Computed formation energies for crystals of space group Pnma

The formation energies in this table rest on calculations with SevenNet-l3i5 in SevenNet and cover 12 crystals of space group Pnma. The formula gives the mean atomic mass directly. It is not an outcome of the calculations.

| crystal | formation energy (eV/atom) | mean atomic mass (u) |
|---|---|---|
| CoReB | -0.30 | 85.3 |
| CoAs | -0.33 | 66.9 |
| CuAsO | -0.34 | 51.5 |
| RhGe | -0.56 | 87.8 |
| CrP | -0.61 | 41.5 |
| DyCoSi | -0.75 | 83.2 |
| NbMnP | -0.84 | 59.6 |
| CaZrS3 | -1.74 | 45.5 |
| LiTaGeO5 | -2.32 | 42.6 |
| LuGaO3 | -2.75 | 58.5 |
| Al2SiO5 | -2.94 | 20.3 |
| ZrO2 | -3.25 | 41.1 |

The table shows a tendency for the formation energy to be higher when the mean atomic mass is higher. Compared with CrP, LuGaO3 has a higher mean atomic mass (58.5 u against 41.5 u) and still a formation energy that is lower (-2.75 eV/atom against -0.61 eV/atom). With mean atomic masses of 59.6 u and 58.5 u, NbMnP and LuGaO3 are close in mean atomic mass. Their formation energies, -0.84 eV/atom and -2.75 eV/atom, are not.